# Crystals of space group I4mm compared by density of states near the Fermi level and formation energy

The table lists the density of states near the Fermi level and formation energy of 13 crystals of space group I4mm, all calculated with r2SCAN in VASP 6.6.1.

| crystal | DOS within 0.2 eV of the Fermi level (states/eV per atom) | formation energy (eV/atom) |
|---|---|---|
| MoSiGe | 0.084 | -0.25 |
| WSiGe | 0.096 | -0.06 |
| Al3Cu2Ag2 | 0.186 | -0.09 |
| HfTiNbC3 | 0.238 | -0.97 |
| InCu2Au2Sb | 0.287 | -0.09 |
| HfTaNbC3 | 0.302 | -0.88 |
| SrPtGe3 | 0.319 | -0.66 |
| CoNiRuSi6 | 0.325 | -0.37 |
| CdCu2GeO4 | 0.368 | -0.84 |
| TiTaNbN3 | 0.429 | -1.39 |
| CoCuPt | 0.550 | -0.04 |
| Ni6SbTe2 | 0.643 | -0.15 |
| Pd3W2MoSi3 | 0.820 | 0.01 |

There is no clear pattern between density of states near the Fermi level and formation energy across these crystals.